The table lists the c-axis Drude plasma energy and maximum zone-centre phonon frequency without LO shift of 8 crystals of space group P3m1. All values were calculated with PBEsol in the unnamed plane-wave code.

```
crystal   c-axis Drude plasma energy (eV)  max. phonon at Γ, no LO shift (cm⁻¹)
AlWMoC                               2.76                                   673
TiTa3C2                              3.22                                   667
TaWMoN3                              5.03                                   533
TiMoSi                               3.86                                   421
NbVSi                                4.96                                   420
ZrNbSi                               3.51                                   405
Cu2AgRu                              5.09                                   248
InCuAuSb                             5.84                                   208
```

Of all crystals listed, AlWMoC has the highest maximum zone-centre phonon frequency without LO shift (673 cm⁻¹). InCuAuSb has the lowest maximum zone-centre phonon frequency without LO shift (208 cm⁻¹). Maximum zone-centre phonon frequency without LO shift and c-axis Drude plasma energy tend to move in opposite directions. Where the maximum zone-centre phonon frequency without LO shift is higher, the c-axis Drude plasma energy is usually lower. Compare TaWMoN3 with ZrNbSi. The maximum zone-centre phonon frequency without LO shift is 533 cm⁻¹ for TaWMoN3 and 405 cm⁻¹ for ZrNbSi. The c-axis Drude plasma energy, however, is 5.03 eV for TaWMoN3 and 3.51 eV for ZrNbSi, so that of TaWMoN3 is higher. The calculations do not establish that each crystal can be made. Some of the crystals exist only on paper.